Computed ionisation energy and band gap of selected films that contain zinc

The following table gives calculated ionisation energy and band gap for 18 films that contain zinc. The calculations used LDA and were carried out with GPAW 26.7.0. The geometries used here were obtained from an earlier relaxation with PBEsol.

```
crystal	crystal structure	film	ionisation energy (eV)	band gap (eV)
ZnSiO3(001)	C2/m	11.0 Å	8.005	2.9
ZnCl2(100)	Pna2_1	12.8 Å	7.323	3.0
ZnGa2S3O(101)	–	9 Å, O at the surface	6.765	2.2
ZnBeO2(110)	I-42d	4.5 Å	6.631	2.8
ZnGa2S4(101)	–	9 Å, S at the surface	6.459	2.0
Zn3Se2S(100)	Cmc2_1	5.9 Å	6.292	2.4
MgZnO2(11-20)	P3m1	4.9 Å	6.087	2.2
ZnBeTeS(010)	Cm	3.9 Å	6.018	3.2
MgZnCdO3(100)	Imm2	10.0 Å	5.916	0.9
ZnTl2GeSe4(100)	I-42m	11.9 Å	5.742	0.5
Zn2TeSe(11-20)	P3m1	8.3 Å	5.721	1.9
ZnBe2CdTe3Se(010)	Cm	10.3 Å	5.680	2.1
Mg2Zn3SnO6(10-10)	–	10 Å, Sn at the surface	5.588	1.2
MgZn2CdTe4(010)	Cm	11.0 Å	5.527	1.7
ZnTe(11-20)	wurtzite	10.7 Å	5.481	1.8
SrZnCdAs2(11-20)	P3m1	8.6 Å	4.154	0.5
KZnP(11-20)	–	8 Å, K at the surface	3.959	1.2
BaZnAsF(100)	P4/nmm	6.3 Å	3.691	0.6
```

The ionisation energy and the band gap broadly increase together: where the ionisation energy is higher, the band gap is usually larger. The tendency does not hold for ZnGa2S3O(101) and ZnBeTeS(010). Although the ionisation energy of ZnGa2S3O(101) is higher (6.765 eV compared with 6.018 eV), its band gap, 2.2 eV, is smaller than that of ZnBeTeS(010), 3.2 eV. A further exception concerns ZnTl2GeSe4(100) and ZnTe(11-20). ZnTl2GeSe4(100) has the higher ionisation energy (5.742 eV against 5.481 eV), yet its band gap is smaller (0.5 eV against 1.8 eV). Averaged over the 3 crystals that contain beryllium, the band gap is 2.7 eV, while the remaining crystals average 1.7 eV. ZnBeTeS(010) and MgZnCdO3(100) differ little in the ionisation energy, at 6.018 eV and 5.916 eV, but their band gap, 3.2 eV and 0.9 eV, is distinctly different.